MACE-MPA-0 calculations in MACE gave the formation energy, shear modulus and Debye temperature listed here for 14 crystals that contain indium. Unlike the other columns, the mean atomic mass is taken from the formula.

| crystal | structure | formation energy (eV/atom) | shear modulus (GPa) | mean atomic mass (u) | elastic Debye temperature (K) |
|---|---|---|---|---|---|
| Sc3InO6 | Cm | -3.136 | 51.78 | 34.6 | 484.77 |
| ScAlIn2O6 | Cm | -2.470 | 45.97 | 39.8 | 427.57 |
| Mg2Ga3InO8 | R-3m | -2.199 | 70.22 | 35.8 | 542.28 |
| In2SiGeO7 | C2/m | -2.097 | 50.65 | 40.2 | 445.22 |
| GaInO3 | P6_3/mmc | -1.882 | 70.37 | 46.5 | 480.91 |
| Sc5InN6 | P-3m1 | -1.576 | 132.54 | 35.3 | 746.10 |
| In2CdGeO6 | P-6m2 | -1.454 | 27.47 | 51.1 | 295.05 |
| Sc3GaIn2N6 | Cm | -0.896 | 49.20 | 43.2 | 431.52 |
| ScAlGaIn3N6 | Cm | -0.544 | 56.61 | 47.5 | 437.77 |
| Sc3InB | Pm-3m | -0.424 | 50.93 | 52.1 | 416.04 |
| InP | zinc blende | -0.231 | 28.54 | 72.9 | 279.84 |
| In4SbAs2P | Pmm2 | -0.198 | 20.26 | 95.2 | 210.98 |
| In8NiAu | C222 | -0.079 | 9.08 | 117.4 | 123.82 |
| AlIn2AuSb4 | P-4m2 | -0.065 | 13.71 | 117.6 | 158.96 |

A higher shear modulus tends to go with a higher Debye temperature. One exception is Sc3InB compared with Sc3GaIn2N6: a higher shear modulus (50.93 GPa against 49.20 GPa), but a lower Debye temperature (416.04 K against 431.52 K).

Of the crystals, 3 contain nitrogen. Their mean shear modulus is 79.45 GPa, against 39.91 GPa for the others. Sc5InN6 has the highest shear modulus in the table, 132.54 GPa, and In8NiAu the lowest shear modulus, 9.08 GPa.